Computed shear modulus, density and band gap for crystals of space group Imm2

For 18 crystals of space group Imm2, the shear modulus, density and band gap were calculated in the unnamed plane-wave code with PBEsol, and the table collects the results.

| crystal | shear modulus (GPa) | density (g/cm³) | band gap (eV) |
|---|---|---|---|
| TaNbP2 | 119.8 | 8.99 | 0.00 |
| TiWO4 | 32.5 | 5.10 | 0.00 |
| Ta2NbWO8 | 102.2 | 9.21 | 0.00 |
| Ti2RuMoN2 | 126.3 | 7.80 | 0.00 |
| Ga3Bi2P | 27.3 | 6.68 | 0.00 |
| TiMo3N2 | 156.1 | 8.63 | 0.00 |
| W4SiGe7 | 152.5 | 11.96 | 0.00 |
| CuSi2P3 | 56.3 | 3.33 | 0.00 |
| TaMoN2 | 224.0 | 12.33 | 0.00 |
| HfTaMoC3 | 205.7 | 12.33 | 0.00 |
| Cd4HgTe4Se | 14.2 | 6.24 | 0.18 |
| SiGe | 56.4 | 3.93 | 0.36 |
| MgHg2S3 | 16.3 | 5.93 | 0.54 |
| AlGa2As3 | 41.8 | 4.76 | 0.89 |
| Zn3TeSeS | 28.1 | 5.23 | 1.05 |
| YSc2In2N5 | 112.2 | 6.43 | 1.18 |
| Mg2ZnCd2S5 | 19.9 | 3.66 | 1.92 |
| Na3LiAgBr2Cl3 | 13.5 | 3.41 | 2.67 |

At the top of the range in shear modulus stood TaMoN2 with 224.0 GPa, and at the bottom Na3LiAgBr2Cl3 with 13.5 GPa. Where the density was higher, the shear modulus was usually higher too. One exception was Cd4HgTe4Se: its density was higher than that of CuSi2P3 (6.24 g/cm³ against 3.33 g/cm³), yet its shear modulus was lower (14.2 GPa against 56.3 GPa). For the crystals that contain molybdenum, 4 in all, the mean shear modulus came to 178.0 GPa. The others averaged 56.6 GPa.